For 12 crystals that contain oxygen, the following table gives the mean nearest-neighbour distance and density. These values come from calculations with SevenNet-0, carried out in SevenNet 0.13.0. The mean atomic mass requires no calculation of the crystal at all, since it follows from the formula.

```
crystal        structure  mean nearest-neighbour distance (Å)  mean atomic mass (u)  density (g/cm³)
LaH3O3            P6_3/m                               1.2018                  27.1              4.3
HfSi3O8               P3                               1.6503                  32.6              2.9
TiGeN2O               Cc                               1.8108                  32.9              3.5
ZrTi2SnO8           Pmm2                               1.9839                  36.1              5.4
HfTiNb2O8             Pm                               2.0160                  45.0              6.2
ZrSnO4              Cmmm                               2.1007                  45.7              5.8
NaLaTi4Pb2O12      P-42m                               2.0989                  48.0              6.5
Ca2PbO4             Pbam                               2.2518                  50.2              5.8
LaTiRuSnO6         F-43m                               2.1298                  50.3              6.7
LaScAlBiO6           I-4                               2.0450                  51.6              7.0
ZrHfO4              Pmmn                               2.0793                  55.6              8.0
CaFePb2O4           Pmmm                               2.2031                  71.8              7.4
```

Ca2PbO4 stands out with a mean nearest-neighbour distance of 2.2518 Å, the largest in the table, while the mean nearest-neighbour distance of LaH3O3, at 1.2018 Å, is the smallest. The table suggests that the mean nearest-neighbour distance follows the mean atomic mass in the same direction, so that a higher mean atomic mass generally goes along with a larger mean nearest-neighbour distance. A counterexample is provided by LaScAlBiO6, whose mean atomic mass of 51.6 u is higher than the 45.7 u of ZrSnO4, while its mean nearest-neighbour distance (2.0450 Å) is nevertheless smaller than the 2.1007 Å of ZrSnO4. ZrHfO4 and Ca2PbO4 also do not follow the pattern, since ZrHfO4 has the higher mean atomic mass of the two, 55.6 u to 50.2 u, while its mean nearest-neighbour distance of 2.0793 Å is smaller than the 2.2518 Å of Ca2PbO4.